The table below lists the ionisation energy, electron affinity and band gap of 18 films with (11-20) faces, as calculated with PW91 in GPAW. Prior to these calculations, the crystal structures had been relaxed with PBEsol.

\begin{tabular}{lrrrrr}
\hline
crystal & crystal structure & film & ionisation energy (eV) & electron affinity (eV) & band gap (eV) \\
\hline
Ga2InAs2P(11-20) & P3m1 & 4.0 Å & 5.4 & 3.66 & 1.70 \\
Ga2PN(11-20) & P3m1 & 5.3 Å & 5.4 & 4.37 & 1.07 \\
GaInAsP(11-20) & P3m1 & 4.1 Å & 5.5 & 3.57 & 1.89 \\
MgZnNF(11-20) & P-6m2 & 3.5 Å & 5.2 & 2.76 & 2.48 \\
Zn2TeSe(11-20) & P3m1 & 6.2 Å & 5.6 & 3.42 & 2.22 \\
CdS(11-20) & wurtzite & 10.3 Å & 6.1 & 4.33 & 1.76 \\
GeTe(11-20) & R3m & 6.2 Å & 4.8 & 4.34 & 0.46 \\
Al2GaAsP2(11-20) & P3m1 & 5.9 Å & 5.5 & 5.09 & 0.40 \\
BaCaF4(11-20) & R-3m & 4.1 Å & 6.9 & 1.20 & 5.72 \\
Al2SbP(11-20) & R3m & 8.2 Å & 5.0 & 4.10 & 0.93 \\
LiTaO3(11-20) & R3c & 5.1 Å & 6.3 & 2.55 & 3.79 \\
ZnHgSe2(11-20) & P3m1 & 8.3 Å & 5.7 & 4.38 & 1.29 \\
Li2HCl(11-20) & R-3m & 5.0 Å & 5.1 & 1.75 & 3.36 \\
AlGaO3(11-20) & R-3 & 9.8 Å & 7.2 & 4.89 & 2.27 \\
InN(11-20) & wurtzite & 7.1 Å & 5.4 & 4.84 & 0.60 \\
Ga2AsP(11-20) & R3m & 7.8 Å & 5.1 & 3.97 & 1.15 \\
ZnCd2Te3(11-20) & P3m1 & 4.5 Å & 5.3 & 2.99 & 2.34 \\
GaInSbP(11-20) & R3m & 8.4 Å & 4.7 & 3.80 & 0.91 \\
\hline
\end{tabular}

The table shows a tendency for the band gap to decrease as the electron affinity increases, though not without exceptions. The comparison of AlGaO3(11-20) with GaInSbP(11-20) runs against this tendency. Although the electron affinity of AlGaO3(11-20) is larger, at 4.89 eV compared with 3.80 eV, its band gap of 2.27 eV is larger than the 0.91 eV of GaInSbP(11-20). Among all entries, the band gap is largest for BaCaF4(11-20), with 5.72 eV, and smallest for Al2GaAsP2(11-20), with 0.40 eV.